For 11 crystals of space group P3m1, I ran optB88-vdW calculations in VASP and collected the minimum direct gaps in the table below. All geometries come from an earlier relaxation with PBE+D3(BJ). The mean atomic mass is not a calculated result. It follows directly from the chemical formula.

| crystal | mean atomic mass (u) | minimum direct gap (eV) |
|---|---|---|
| WMoSe3S | 91 | 1.5 |
| WSeS | 98 | 1.3 |
| MoSeS | 69 | 1.2 |
| W2TeSe3 | 122 | 1.2 |
| SnSeS | 77 | 1.1 |
| Mo2TeSe3 | 93 | 1.1 |
| Ga4Se3S | 68 | 0.8 |
| GaInSeS | 74 | 0.7 |
| Ga2TeSe | 87 | 0.3 |
| Bi3As3Te4Se2 | 127 | 0.2 |
| GaInTeSe | 98 | 0.2 |

The minimum direct gap does not follow the mean atomic mass in any clear way across these crystals. Split the table into the 3 crystals that contain tungsten and the others: the mean minimum direct gap is 1.3 eV for the first group and 0.7 eV for the second.